### Calculated change in volume per atom and distance to the site's neighbours for point defects in crystals that contain carbon

The change in volume per atom and distance to the site's neighbours of 16 point defects in crystals that contain carbon were calculated with PET-OMat-S+D3(BJ) in UPET and are gathered in the table that follows.

```
crystal   crystal structure                                                               defect  change in volume (%)  mean distance to neighbours (Å)
Si5SnC6                P3m1                                           Bi-doped, cell of 48 atoms                 2.782                            2.169
LiC                    Immm  Ga-doped, −1.5% biaxial strain in the (100) plane, cell of 32 atoms                 2.717                            1.811
K2PtC2                P-3m1                                                              16.7% B                 2.547                            1.402
CsCSN                  Pnma                                           Ga-doped, cell of 32 atoms                 2.053                            1.747
BaCO3                  C2/m                                                                25% B                 1.673                            1.369
Si4GeC5                P3m1                                           Sb-doped, cell of 40 atoms                 1.402                            2.056
AgBC4N4               P-43m                                           Se-doped, cell of 40 atoms                 1.315                            1.652
SiC                  P6_3mc                                                             2.78% Ag                 1.088                            2.121
C                  I4_1/amd                       6.25% B, −1% biaxial strain in the (001) plane                 1.053                            1.566
Sr2SiCN4               C2/m                                           Ga-doped, cell of 32 atoms                 0.152                            1.741
Al2CS                  P3m1                                           Ga-doped, cell of 36 atoms                 0.152                            1.933
In2CS                  P3m1                     5.56% Ti, +1% biaxial strain in the (0001) plane                -0.364                            2.085
Nb3VC2                 P3m1                                                                25% N                -0.676                            2.167
Si4SnC5                P3m1                                           Al-doped, cell of 70 atoms                -1.000                            1.960
Si5PbC6                P3m1                                            B-doped, cell of 36 atoms                -1.659                            1.775
Si3C5                 P-43m                                            N-doped, cell of 32 atoms                -3.453                            1.626
```

Of the crystals in the table, Bi-doped Si5SnC6 has the largest change in volume per atom, at 2.782 %, and N-doped Si3C5 has the smallest, at -3.453 %. Within this table there is no discernible connection between the distance to the site's neighbours and the change in volume per atom. With a distance to the site's neighbours of 2.169 Å for Bi-doped Si5SnC6 and 2.167 Å for Nb3VC2 with 25% N, the two are close in this respect, whereas the change in volume per atom is 2.782 % for Bi-doped Si5SnC6 and -0.676 % for Nb3VC2 with 25% N.